For 10 crystals that contain lead, the formation energy and band gap were calculated in Quantum ESPRESSO at the PBEsol level and are listed in the table. The mean atomic mass is not a calculated result. It follows from the formula.

```
crystal             formation energy (eV/atom)  mean atomic mass (u)  band gap (eV)
SrZrHfPbO6 (F-43m)                       -2.97                  66.1           3.02
HfTi2Pb3O9 (Pm)                          -2.45                  69.3           2.04
HfTiPb2O6 (Imm2)                         -2.49                  73.7           2.36
SnPbSO2 (P4/mmm)                         -0.91                  78.0           0.00
Sc3Pb (I4/mmm)                           -0.32                  85.5           0.00
Ge3Pb5O8 (Imm2)                          -1.14                  86.4           0.76
Cs2Pb2Br3F3 (Pmm2)                       -1.90                  97.7           2.82
MnPb (P2_13)                              0.53                 131.1           0.00
HgPbTeSe (Pmm2)                          -0.13                 153.6           0.00
NaPb5 (P-42_1m)                           0.04                 176.5           0.00
```

Among the 3 crystals that contain hafnium, the band gap averages 2.47 eV. The other crystals average 0.51 eV. There is a general tendency for the formation energy to be lower in crystals where the band gap is larger. Cs2Pb2Br3F3 and HfTi2Pb3O9 break the pattern. Cs2Pb2Br3F3 has the larger band gap, 2.82 eV to 2.04 eV, but its formation energy is higher, -1.90 eV/atom to -2.45 eV/atom.